# Table: formation energy and maximum zone-centre phonon frequency without LO shift for crystals that contain lithium

The table lists formation energy and maximum zone-centre phonon frequency without LO shift for 12 crystals that contain lithium, calculated with MACE-MPA-0 in MACE. Unlike the other values, the mean atomic mass follows directly from the formula.

```
crystal              formation energy (eV/atom)  mean atomic mass (u)  max. phonon at Γ, no LO shift (cm⁻¹)
Li2S (antifluorite)                       -1.34                 15.31                                349.51
SrLi8CdB4O12 (P2/m)                       -2.40                 18.88                               1307.13
Li4Mg2SiSn (Cmm2)                         -0.30                 27.90                                396.89
LiAlSn2O6 (R3)                            -2.14                 36.73                                659.14
NaLiTa2O6 (Cmmm)                          -2.79                 48.78                                895.72
NaLiCu2Se2 (Immm)                         -0.54                 52.49                                324.43
CsLiTa2O6 (Amm2)                          -2.67                 59.77                                835.51
LiAgBi2O6 (R32)                           -1.02                 62.88                                543.78
LiInTl2Cl6 (P-3m1)                        -1.34                 74.32                                294.11
LiZn2Ir (Heusler)                         -0.33                 82.48                                342.63
NaLiTa2Se6 (Cmmm)                         -0.66                 86.57                                220.88
BaLiBi (P-6m2)                            -0.79                117.75                                288.13
```

Sorting by maximum zone-centre phonon frequency without LO shift roughly reverses the order by mean atomic mass: the higher the maximum zone-centre phonon frequency without LO shift, the lower the mean atomic mass, on the whole. Compare NaLiTa2O6 with Li2S: the maximum zone-centre phonon frequency without LO shift of NaLiTa2O6 is higher at 895.72 cm⁻¹ (against 349.51 cm⁻¹), but its mean atomic mass of 48.78 u is higher than the 15.31 u of Li2S.

Compare also CsLiTa2O6 with Li4Mg2SiSn: the higher maximum zone-centre phonon frequency without LO shift belongs to CsLiTa2O6 at 835.51 cm⁻¹, against 396.89 cm⁻¹ for Li4Mg2SiSn, yet CsLiTa2O6 has the higher mean atomic mass, 59.77 u against 27.90 u. Splitting the table gives a mean maximum zone-centre phonon frequency without LO shift of 848.26 cm⁻¹ for the 5 crystals that contain oxygen and 316.65 cm⁻¹ for the rest. The maximum zone-centre phonon frequency without LO shift is highest for SrLi8CdB4O12, at 1307.13 cm⁻¹, and lowest for NaLiTa2Se6, at 220.88 cm⁻¹.